# Crystals of space group Pm that contain germanium: density, lattice parameter b and mean nearest-neighbour distance

The table below lists the density, lattice parameter b and mean nearest-neighbour distance of 9 crystals of space group Pm that contain germanium, calculated with LDA in CP2K. You can get the mean atomic mass from the formula alone, without any calculation of the crystal.

<table>
<tr><th>crystal</th><th>density (g/cm³)</th><th>b (Å)</th><th>mean atomic mass (u)</th><th>mean nearest-neighbour distance (Å)</th></tr>
<tr><td>Si3Ge</td><td>3.2</td><td>3.8461</td><td>39.22</td><td>2.338</td></tr>
<tr><td>Si3Ge3N8</td><td>4.4</td><td>2.9645</td><td>29.59</td><td>1.747</td></tr>
<tr><td>Zr2Si2GeSnN8</td><td>4.9</td><td>3.1594</td><td>38.72</td><td>1.828</td></tr>
<tr><td>Si2Ge3SnN8</td><td>5.0</td><td>3.0447</td><td>36.06</td><td>1.773</td></tr>
<tr><td>Ge6Sn2TeSe7</td><td>6.1</td><td>3.9888</td><td>84.60</td><td>2.667</td></tr>
<tr><td>Ti4Ni4Si3Ge</td><td>6.4</td><td>3.6024</td><td>48.59</td><td>2.359</td></tr>
<tr><td>Ni4Si3Ge</td><td>6.9</td><td>3.3386</td><td>48.96</td><td>2.250</td></tr>
<tr><td>Co2Ni2Si3Ge</td><td>7.0</td><td>3.1537</td><td>49.02</td><td>2.244</td></tr>
<tr><td>Co4Si3Ge</td><td>7.2</td><td>2.9349</td><td>49.08</td><td>2.249</td></tr>
</table>

As a rule, the larger the lattice parameter b, the larger the mean nearest-neighbour distance, though not without exceptions. An exception is Zr2Si2GeSnN8: its lattice parameter b is larger than that of Co4Si3Ge (3.1594 Å against 2.9349 Å), yet its mean nearest-neighbour distance is smaller (1.828 Å against 2.249 Å). For Si3Ge3N8 the lattice parameter b is 2.9645 Å and the mean nearest-neighbour distance 1.747 Å. For Co4Si3Ge these are 2.9349 Å and 2.249 Å: nearly the same lattice parameter b, clearly different mean nearest-neighbour distance. LDA usually gives volumes slightly smaller than measured ones, so its densities come out slightly too high.